# Point defects in crystals that contain aluminium: density of states near the Fermi level and outward shift of the neighbours

This page gathers density of states near the Fermi level and outward shift of the neighbours for 11 point defects in crystals that contain aluminium. None of these numbers are measured. They come from PBEsol calculations run in the unnamed code.

```
crystal      crystal structure                                                 defect  DOS within 0.4 eV of the Fermi level (states/eV per atom)  mean outward shift of neighbours (Å)
AlCoCu2                   R-3m                           Al vacancy, cell of 35 atoms                                                        0.7                                −0.029
NbAlCo2                Heusler                    Nb-on-Co antisite, cell of 32 atoms                                                        0.6                                 0.063
Ti4Al2WC3                  R3m             Ti vacancy (site 3 of 4), cell of 39 atoms                                                        0.5                                 0.065
Sr2AlGa3Au4              P-4m2             Ga vacancy (5-fold site), cell of 29 atoms                                                        0.5                                −0.096
Al3Ni                     Cmmm  Al vacancy (next to 10 Al and 2 Ni), cell of 31 atoms                                                        0.4                                −0.049
AlAs                 rock salt                           Al vacancy, cell of 53 atoms                                                        0.4                                 0.042
Al5Cu                    P-3m1                           Cu vacancy, cell of 47 atoms                                                        0.4                                −0.036
AlCu6Sn                   Pmm2                           Al vacancy, cell of 31 atoms                                                        0.3                                −0.012
CaAl8Au4Si                P4mm             Au vacancy (site 1 of 4), cell of 27 atoms                                                        0.3                                −0.141
LiAlSi                  P4/nmm                    Si-on-Al antisite, cell of 24 atoms                                                        0.2                                −0.004
MgAl3B8                   Pmmm             Al vacancy (site 1 of 2), cell of 47 atoms                                                        0.1                                 0.011
```

We do not see any clear link between outward shift of the neighbours and density of states near the Fermi level for these crystals. Among these crystals, the Al vacancy in AlCoCu2 has the highest density of states near the Fermi level (0.7 states/eV per atom) and the Al vacancy in MgAl3B8 the lowest (0.1 states/eV per atom).